### The band gap, formation energy and effective hole mass of crystals of space group I-4 that contain nitrogen from calculation

This table covers 13 crystals of space group I-4 that contain nitrogen. For each of them it gives the band gap, formation energy and effective hole mass. The values come from PBEsol calculations run in VASP 6.6.1.

```
crystal    band gap (eV)  formation energy (eV/atom)  hole mass (mₑ)
HfSn5N8            0.357                       -0.09             0.4
HfC5N8             1.065                        0.16             3.0
Ga4InN5            1.151                       -0.48             0.3
YAlIn2N4           1.171                       -0.73             2.2
Li3InH8N4          1.216                       -0.41             2.4
AlIn2BN4           1.428                       -0.55             1.1
Li3TlH8N4          1.674                       -0.43             2.8
YAlGa2N4           2.012                       -0.97             1.7
Si5PbN8            2.079                       -0.71             1.2
Mg2SiSnN4          2.100                       -0.86             1.1
Y2AlGaN4           2.558                       -1.24             1.1
GaInB2N4           2.726                       -0.57             1.1
Zn2AlPN4           2.970                       -0.81             1.1
```

No crystal in the table exceeds the formation energy of HfC5N8, which is 0.16 eV/atom. None falls below that of Y2AlGaN4, which is -1.24 eV/atom. Where the formation energy is higher, the band gap is mostly smaller.

Compare GaInB2N4 with YAlGa2N4. GaInB2N4 has the higher formation energy of the two, -0.57 eV/atom against -0.97 eV/atom. Its band gap is still larger, 2.726 eV against 2.012 eV. This pair is an exception. Split the table into the 3 crystals that contain yttrium and the others. The mean formation energy is -0.98 eV/atom in the first group. It is -0.47 eV/atom in the second. Not every crystal listed has necessarily been made. Some exist only on paper. Calculations of this kind cannot decide the question.